Computed values of volume per atom and density for crystals of space group I-4m2

The table below contains 9 crystals of space group I-4m2, together with their volume per atom and density as calculated in SevenNet 0.13.0 with SevenNet-0.

| crystal | volume per atom (Å³) | density (g/cm³) |
|---|---|---|
| Hf2SiGeO8 | 11.4 | 7.092 |
| HfCoNiSi2 | 13.5 | 8.654 |
| ScAgSO | 16.1 | 5.192 |
| YAgSO | 18.2 | 5.586 |
| MnCuSb | 19.0 | 7.007 |
| LaAgSO | 20.1 | 6.091 |
| AlGa2As3 | 23.7 | 4.568 |
| In3SbP2 | 29.6 | 4.941 |
| In5Sb2P3 | 30.3 | 4.994 |

On the whole, a higher density goes together with a smaller volume per atom in this table. An exception is found in MnCuSb and ScAgSO: although the density of MnCuSb is higher (7.007 g/cm³ against 5.192 g/cm³), its volume per atom is larger than that of ScAgSO (19.0 Å³ against 16.1 Å³). The larger volume per atom of MnCuSb would by itself lower its density. Its mean atomic mass, however, is 80.1 u, against 50.2 u for ScAgSO, and this is what makes MnCuSb the denser of the two. Although the density of Hf2SiGeO8 (7.092 g/cm³) is close to that of MnCuSb (7.007 g/cm³), their volume per atom differs clearly: 11.4 Å³ against 19.0 Å³. For ScAgSO 5.192 g/cm³, YAgSO 5.586 g/cm³, LaAgSO 6.091 g/cm³, where one element is replaced by the next one down its group, the density increases at each step. Of all crystals listed, HfCoNiSi2 has the highest density (8.654 g/cm³), while AlGa2As3 has the lowest (4.568 g/cm³).